In this round I calculated elastic constant C11 and density for 6 crystals of space group P6_3/mmc that contain silver using UPET with PET-MAD-S 1.6, and I list the values here.

| crystal | C11 (GPa) | density (g/cm³) |
|---|---|---|
| K2AgAs | 50 | 3.7 |
| BaAgBi | 84 | 7.5 |
| BaAgAs | 108 | 6.4 |
| NaAgAs | 119 | 6.0 |
| Ag | 130 | 10.3 |
| CuAgSi | 169 | 7.6 |

As far as I can see, the elastic constant C11 tends to follow the density: where the density is higher, the elastic constant C11 is usually higher too. The trend fails for BaAgBi and NaAgAs. BaAgBi leads in density, 7.5 g/cm³ to 6.0 g/cm³, and yet its elastic constant C11 of 84 GPa is lower than the 119 GPa of NaAgAs.